This exercise uses 9 crystals that contain indium. Their mean nearest-neighbour distance and effective electron mass come from calculations with revPBE in GPAW 26.7.0.

| crystal | mean nearest-neighbour distance (Å) | electron mass (mₑ) |
|---|---|---|
| ScInO3 (R3c) | 2.1037 | 0.399 |
| AlGaInP3 (Imm2) | 2.4412 | 0.121 |
| AlInO3 (R-3c) | 1.9778 | 0.257 |
| ScInN2 (P3m1) | 2.1391 | 0.202 |
| ZnIn2S4 (spinel) | 2.4930 | 0.114 |
| Al2GaInO6 (R3) | 1.9465 | 0.276 |
| GaInO3 (R3c) | 2.0312 | 0.159 |
| YSc2InN4 (P4mm) | 2.2529 | 0.289 |
| In2HgS4 (spinel) | 2.6334 | 0.053 |

The mean nearest-neighbour distance and the effective electron mass mostly move in opposite ways. A crystal with a larger mean nearest-neighbour distance usually has a smaller effective electron mass. Compare YSc2InN4 and GaInO3. The mean nearest-neighbour distance is larger for YSc2InN4, 2.2529 Å against 2.0312 Å. Still, the effective electron mass of YSc2InN4 is larger, 0.289 mₑ against 0.159 mₑ.

Another exception is ScInO3 compared with AlInO3. Its mean nearest-neighbour distance is larger: 2.1037 Å, while AlInO3 has 1.9778 Å. Still, its effective electron mass of 0.399 mₑ is larger than the 0.257 mₑ of AlInO3. Take the 3 crystals that contain scandium. Their effective electron mass is 0.297 mₑ on average. The remaining crystals average 0.163 mₑ. The effective electron mass ranges from 0.053 mₑ for In2HgS4 to 0.399 mₑ for ScInO3.